Calculated Poisson's ratio, shear modulus, longitudinal speed of sound and Debye temperature for crystals of space group Pm-3m

Here is a table of 9 crystals of space group Pm-3m with their Poisson's ratio, shear modulus, longitudinal speed of sound and Debye temperature, all calculated with PBE in VASP 6.6.1.

```json
[
  {"crystal": "Ag4BrCl3", "Poisson's ratio": 0.416, "shear modulus (GPa)": 7.36, "longitudinal speed of sound (km/s)": 3.01, "elastic Debye temperature (K)": 136.23},
  {"crystal": "Ta4Si3C", "Poisson's ratio": 0.291, "shear modulus (GPa)": 89.35, "longitudinal speed of sound (km/s)": 5.27, "elastic Debye temperature (K)": 380.54},
  {"crystal": "Na4ClF3", "Poisson's ratio": 0.239, "shear modulus (GPa)": 22.21, "longitudinal speed of sound (km/s)": 5.21, "elastic Debye temperature (K)": 399.48},
  {"crystal": "ZrIn3N4", "Poisson's ratio": 0.325, "shear modulus (GPa)": 64.94, "longitudinal speed of sound (km/s)": 5.69, "elastic Debye temperature (K)": 408.99},
  {"crystal": "Ce3ZrO8", "Poisson's ratio": 0.323, "shear modulus (GPa)": 75.45, "longitudinal speed of sound (km/s)": 6.50, "elastic Debye temperature (K)": 472.01},
  {"crystal": "LiNi3H4", "Poisson's ratio": 0.303, "shear modulus (GPa)": 69.55, "longitudinal speed of sound (km/s)": 6.36, "elastic Debye temperature (K)": 606.30},
  {"crystal": "NbO", "Poisson's ratio": 0.243, "shear modulus (GPa)": 150.90, "longitudinal speed of sound (km/s)": 7.88, "elastic Debye temperature (K)": 651.07},
  {"crystal": "TcN", "Poisson's ratio": 0.285, "shear modulus (GPa)": 164.63, "longitudinal speed of sound (km/s)": 8.02, "elastic Debye temperature (K)": 658.06},
  {"crystal": "Sc4C3N", "Poisson's ratio": 0.266, "shear modulus (GPa)": 89.76, "longitudinal speed of sound (km/s)": 8.60, "elastic Debye temperature (K)": 692.23}
]
```

Crystals with a higher longitudinal speed of sound tend to have a higher Debye temperature as well, though this is a tendency rather than a strict rule. The trend does not hold everywhere. Ta4Si3C has a higher longitudinal speed of sound than Na4ClF3 (5.27 km/s vs. 5.21 km/s), and still its Debye temperature (380.54 K) is lower than that of Na4ClF3 (399.48 K). Sc4C3N has the highest Debye temperature, at 692.23 K, while Ag4BrCl3 has the lowest, at 136.23 K.